What we had here were 12 crystals of space group P1 that contain arsenic, and for each of them we calculated the lattice parameter b, band gap and lattice parameter a with PBE, using the unnamed plane-wave code.

```
crystal	b (Å)	band gap (eV)	a (Å)
Nb4AsP3	6.7575	0.00	6.2294
AlGa4In7As12	8.4582	0.00	8.1610
AlIn5SbAs3PN	7.2576	0.00	6.8899
AlIn5SbAs3N2	7.0780	0.00	6.6673
In7Sb3As3P	7.7664	0.00	7.7605
Al2In4SbAs3P2	7.3529	0.19	6.9722
AlGa4Sb3AsP	8.4597	0.20	7.3023
Ga7Sb3As2P2	7.1867	0.20	7.1790
Al2Ga8Sb6AsP3	8.4224	0.27	7.2680
Al5Ga4In3As12	8.2470	0.56	7.9373
Al7Sb3As3P	7.2279	1.30	7.2233
In4AsPO10	6.5232	1.79	5.3655
```

- The largest lattice parameter a in the table belonged to AlGa4In7As12 (8.1610 Å), and the smallest lattice parameter a belonged to In4AsPO10 (5.3655 Å).
- On the whole, lattice parameter a and lattice parameter b moved together here. Where the lattice parameter a was larger, the lattice parameter b was mostly larger.
- In7Sb3As3P and Al2Ga8Sb6AsP3 were among the cases that broke the trend. With 7.7605 Å, In7Sb3As3P had a lattice parameter a that was larger than the 7.2680 Å of Al2Ga8Sb6AsP3, and still its lattice parameter b of 7.7664 Å was smaller than the 8.4224 Å of Al2Ga8Sb6AsP3.
- Among the 5 crystals that contain gallium, the average lattice parameter a was 7.5695 Å, against 6.7297 Å among all the others.

Band gaps calculated with PBE are usually smaller than measured ones. The calculations said nothing about whether all of these crystals can be made. A few of them exist only on paper.